**Crystals that contain aluminium: calculated band gap and effective hole mass**

For 6 crystals that contain aluminium, the band gap and effective hole mass were obtained from r2SCAN+D3(BJ)-ATM calculations in the unnamed code and are collected in the following table. All calculations were performed on geometries previously relaxed with r2SCAN. The mean atomic mass is included for reference and is derived from the chemical formula rather than from the calculations.

| crystal | structure | band gap (eV) | hole mass (mₑ) | mean atomic mass (u) |
|---|---|---|---|---|
| Al2Ga3InP6 | C2 | 1.88 | 0.3 | 47 |
| AlGa3InBP6 | P1 | 1.49 | 0.3 | 46 |
| Al2Ga2As3P | P-4m2 | 1.59 | 0.2 | 56 |
| AlGa4As5 | R3m | 1.13 | 0.1 | 68 |
| Sc2AlInO6 | R3 | 4.53 | 1.7 | 33 |
| Al2In3P5 | R3m | 1.57 | 0.3 | 55 |

The effective hole mass ranges from 0.1 mₑ for AlGa4As5 to 1.7 mₑ for Sc2AlInO6. Crystals with a larger effective hole mass tend to have a lower mean atomic mass.